**Band gap, density, shear modulus and elastic constant C13 across crystals that contain aluminium**

Computed with PBEsol (VASP): band gap, density, shear modulus and elastic constant C13 for 13 crystals that contain aluminium. Not all of these crystals are known to be makeable, and some exist only as calculations. These results don't settle that.

\begin{tabular}{lrrrr}
\hline
crystal & band gap (eV) & density (g/cm³) & shear modulus (GPa) & C13 (GPa) \\
\hline
ScAl2GaN4 (R3m) & 1.27 & 5.01 & 158 & 87.82 \\
LiAlTe2 (I-42d) & 2.24 & 4.06 & 12 & 26.39 \\
AlCdAsSe (R3m) & 1.03 & 4.84 & 26 & 39.14 \\
AlGa2In2As5 (R3m) & 0.00 & 5.14 & 32 & 33.98 \\
Al3CoNiRu (P4mm) & 0.00 & 6.84 & 111 & 127.32 \\
TaAlCoIr (P4mm) & 0.00 & 14.08 & 115 & 182.68 \\
Al4Ga2As5P (P3m1) & 0.99 & 4.03 & 41 & 35.21 \\
AlInB2N4 (R3m) & 0.80 & 4.93 & 49 & 101.41 \\
Ti3AlN4 (P3m1) & 0.00 & 4.07 & 58 & 169.84 \\
AlCd2AuTe4 (I-42m) & 0.39 & 6.26 & 17 & 41.54 \\
YVAl6 (I4mm) & 0.00 & 3.74 & 75 & 47.21 \\
ThAl8Pd4 (I4/mmm) & 0.00 & 6.88 & 75 & 72.37 \\
Al3SbAsP (P3m1) & 0.41 & 3.55 & 36 & 36.56 \\
\hline
\end{tabular}

Crystals with a higher shear modulus mostly have a higher elastic constant C13 too. ScAl2GaN4 and Ti3AlN4 go against this: ScAl2GaN4 has the higher shear modulus (158 GPa vs 58 GPa), yet its elastic constant C13 is lower (87.82 GPa vs 169.84 GPa).

ScAl2GaN4 has the highest shear modulus (158 GPa), LiAlTe2 the lowest (12 GPa). Split the table: the 4 crystals that contain arsenic average 34 GPa in shear modulus, the others 74 GPa.